We calculated the mean nearest-neighbour distance and formation energy for 19 crystals of space group P6_3mc with MACE-MPA-0+D3(BJ) in MACE 0.3.16. The results are given in the table. The column for mean atomic mass did not come from the calculations. It was worked out from the formula.

```
crystal   mean nearest-neighbour distance (Å)  mean atomic mass (u)  formation energy (eV/atom)
WTeSe                                   2.610                   130                     -0.3255
ZnHgSe2                                 2.512                   106                     -0.4099
Cd4HgSe5                                2.661                   105                     -0.5025
MoTeSe                                  2.604                   101                     -0.4678
In2SeS                                  2.597                    85                     -0.5467
In3AsP2                                 2.574                    80                     -0.1779
PtO2                                    2.047                    76                     -0.5920
GaSe                                    2.449                    74                     -0.6037
GaIn3N4                                 2.033                    59                     -0.1814
HfGeO4                                  1.775                    53                     -2.5680
ZnCdO2                                  2.035                    52                     -1.3152
NaSnN                                   2.303                    52                     -0.2483
YGaCO                                   2.054                    47                     -1.4443
TiSnO4                                  1.833                    38                     -2.2415
MgZn2O3                                 1.982                    34                     -1.9980
TiGeO4                                  1.753                    31                     -2.3985
SiGeO4                                  1.633                    27                     -2.3116
TiSiO4                                  1.654                    23                     -2.9824
TiCO4                                   1.441                    21                     -2.0293
```

The highest formation energy in the table belonged to In3AsP2, at -0.1779 eV/atom, while TiSiO4 had the lowest formation energy, at -2.9824 eV/atom. The table showed a tendency for the formation energy to be higher in crystals whose mean nearest-neighbour distance was larger. Comparing In2SeS with GaIn3N4 gave a counterexample. The mean nearest-neighbour distance of In2SeS, 2.597 Å, was larger than that of GaIn3N4, 2.033 Å, whereas its formation energy, -0.5467 eV/atom, was lower than the -0.1814 eV/atom found for GaIn3N4. We split the table into the 10 crystals that contain oxygen and the others. The mean formation energy was -1.9881 eV/atom for the first group and -0.3849 eV/atom for the second. For GaIn3N4 and ZnCdO2, the mean nearest-neighbour distance hardly differed (2.033 Å against 2.035 Å), yet the formation energy was -0.1814 eV/atom for the first and -1.3152 eV/atom for the second. The values TiCO4 -2.0293 eV/atom, TiSiO4 -2.9824 eV/atom, TiGeO4 -2.3985 eV/atom, TiSnO4 -2.2415 eV/atom showed that the formation energy did not simply rise or fall as one element was taken further down its group.